**Calculated Poisson's ratio and band gap for a set of crystals of four elements**

Using LDA within GPAW, we calculated the Poisson's ratio and band gap of 12 crystals of four elements. The results are collected in the table.

| crystal | Poisson's ratio | band gap (eV) |
|---|---|---|
| AlIn2AsP2 (I-4m2) | 0.293 | 0.91 |
| Cs2NaBiF6 (Fm-3m) | 0.292 | 4.85 |
| Mg2SiPbP4 (I-4) | 0.317 | 0.86 |
| Li2GaInTe4 (I-4) | 0.326 | 1.65 |
| GaTlAsP (R3m) | 0.282 | 0.00 |
| LiAgPtSn (F-43m) | 0.429 | 0.00 |
| ScZrCo4Si4 (Cmmm) | 0.268 | 0.00 |
| MgCuPdSn (F-43m) | 0.380 | 0.00 |
| AlInCdSe4 (I-4) | 0.275 | 1.33 |
| BeCd2Te2S (I-4m2) | 0.327 | 0.94 |
| LiZrSiP (P4/nmm) | 0.182 | 0.00 |
| Sc6InSnB2 (Fm-3m) | 0.198 | 0.00 |

Of all entries, LiAgPtSn shows the highest Poisson's ratio, 0.429, whereas the Poisson's ratio of LiZrSiP, 0.182, is the lowest. The present results reveal no clear association between Poisson's ratio and band gap. The Poisson's ratio of AlIn2AsP2 (0.293) is close to that of Cs2NaBiF6 (0.292), whereas their band gap values, 0.91 eV and 4.85 eV, are distinctly different.